### Computed maximum gap near the Fermi level and change in volume per atom across point defects in crystals that contain nitrogen

This table covers 20 point defects in crystals that contain nitrogen. It shows maximum gap near the Fermi level and change in volume per atom. Each value is an r2SCAN result from VASP.

| crystal | crystal structure | defect | max. gap near the Fermi level (eV) | change in volume (%) |
|---|---|---|---|---|
| Si5GeN8 | I-4 | 20% In | 2.566 | 10.3 |
| Si3Sn3N8 | P-6 | S-doped, cell of 28 atoms | 1.366 | 6.5 |
| Y2Sc2AlN5 | Cm | 25% Pb | 0.512 | 5.8 |
| AlN | rock salt | As-doped, cell of 54 atoms | 3.971 | 4.3 |
| Hf3N4 | I-43d | Bi-doped, cell of 28 atoms | 0.515 | 3.2 |
| GaAl3N4 | Cm | Cd-doped, cell of 32 atoms | 2.990 | 2.4 |
| ScAl2Ga3N6 | Cm | 16.7% C | 1.934 | 2.0 |
| ScAl2N3 | Cm | 8.33% C | 2.186 | 1.3 |
| Sc3AlN4 | R-3m | 8.33% Cd | 1.060 | 1.1 |
| Sc4InN5 | R-3m | C-doped, cell of 30 atoms | 0.710 | 0.8 |
| Ta3NbN4O4 | Cm | 8.33% C | 1.177 | 0.7 |
| Y2Sc2InN5 | R3m | Pb-doped, cell of 40 atoms | 0.847 | 0.5 |
| Si3Ge3N8 | P3 | Al-doped, cell of 28 atoms | 3.878 | 0.2 |
| Zn4Si3GeN8 | P-4 | Al-doped, cell of 32 atoms | 3.295 | 0.2 |
| Al2InN3 | P3m1 | Hg-doped, cell of 48 atoms | 1.111 | 0.1 |
| Al2PN | Cm | 16.7% Zn | 1.640 | -0.1 |
| Sc5AlN6 | C2/m | Hf-doped, cell of 24 atoms | 0.520 | -0.1 |
| AlIn2N3 | Cm | 25% Si | 0.777 | -0.2 |
| ScInN2 | P3m1 | Ge-doped, cell of 36 atoms | 0.953 | -0.5 |
| Al2GaIn5N8 | Cm | 20% Ge | 0.796 | -2.3 |

Of all the crystals here, Si5GeN8 with 20% In has the largest change in volume per atom. Its value is 10.3 %. The smallest change in volume per atom is that of Al2GaIn5N8 with 20% Ge, -2.3 %. No clear link between maximum gap near the Fermi level and change in volume per atom appears here.

The 4 crystals that contain silicon have a mean change in volume per atom of 4.3 %. The others average 1.2 %. A similar maximum gap near the Fermi level does not mean a similar change in volume per atom. Y2Sc2AlN5 with 25% Pb and Hf-doped Sc5AlN6 show this: 0.512 eV and 0.520 eV, but 5.8 % and -0.1 %.